### Band gap and electron affinity for a set of films with (100) faces that contain selenium

This table holds the band gap and electron affinity that I calculated for 8 films with (100) faces that contain selenium. The calculations were done with HSE03 in VASP 6.6.1. Before these calculations, I had relaxed the crystal structures with PBEsol.

| crystal | crystal structure | film | band gap (eV) | electron affinity (eV) |
|---|---|---|---|---|
| GaCu2BSe4(100) | I-4 | 10.8 Å | 0.7 | 4.99 |
| Hg3Te2Se(100) | I-4m2 | 9.1 Å | 1.0 | 4.32 |
| MgHg2SeS2(100) | I-4m2 | 6.3 Å | 1.7 | 4.13 |
| Ag2Se(100) | P2_12_12_1 | 9.0 Å | 1.8 | 4.07 |
| Te2Se(100) | C2 | 10.8 Å | 0.9 | 4.05 |
| Zn3CdHgSe5(100) | Imm2 | 4.1 Å | 2.4 | 3.45 |
| Zn5TeSe2S2(100) | Imm2 | 4.0 Å | 2.6 | 2.96 |
| LaCuSeO(100) | P4/nmm | 8.0 Å | 2.3 | 1.86 |

The band gap and the electron affinity tend to move in opposite directions: a larger band gap usually comes with a smaller electron affinity. MgHg2SeS2(100) and Te2Se(100) are an exception. MgHg2SeS2(100) has the larger band gap (1.7 eV against 0.9 eV). Yet its electron affinity is larger, at 4.13 eV against 4.05 eV.